Band gaps across crystals that contain indium

This table gives calculated band gaps for 13 crystals that contain indium. The calculations used PBE+rVV10L and were run in VASP 6.6.1. Before the calculations, each structure was relaxed with PBEsol. The mean atomic mass comes straight from the formula, not from the calculations.

\begin{tabular}{lrrr}
\hline
crystal & structure & band gap (eV) & mean atomic mass (u) \\
\hline
InAlSb2 & F-43m & 0.54 & 96.33 \\
In2Co3Pd3Sn2 & Pmm2 & 0.00 & 96.31 \\
ScAlIn4As6 & P3m1 & 0.47 & 81.73 \\
TiIn & P4/mmm & 0.00 & 81.34 \\
LiInSn & P6\_3/mmc & 0.00 & 80.16 \\
ScAlIn4As4N2 & P3m1 & 0.00 & 71.58 \\
InN & wurtzite & 0.00 & 64.41 \\
ScAlIn4As2N4 & P3m1 & 0.00 & 61.42 \\
Ga2InP3 & C222 & 1.17 & 57.86 \\
ScAlIn4N6 & P3m1 & 0.69 & 51.27 \\
Al2GaInS5O & P1 & 1.37 & 41.48 \\
In2SiGeO7 & Cm & 2.45 & 40.21 \\
ScGa2InO6 & P-3m1 & 2.17 & 39.52 \\
\hline
\end{tabular}

Ordering the crystals by rising mean atomic mass puts them roughly in order of falling band gap. Compare InAlSb2 and ScAlIn4As4N2. The mean atomic mass is 96.33 u for InAlSb2 and 71.58 u for ScAlIn4As4N2, so InAlSb2 has the higher mean atomic mass. Still, its band gap of 0.54 eV is larger than the 0.00 eV of ScAlIn4As4N2. ScAlIn4As6 and InN are another exception. ScAlIn4As6 has the higher mean atomic mass (81.73 u against 64.41 u), yet its band gap is larger than that of InN: 0.47 eV against 0.00 eV. These calculations do not show whether all of these crystals can be made. Some of them exist only on paper.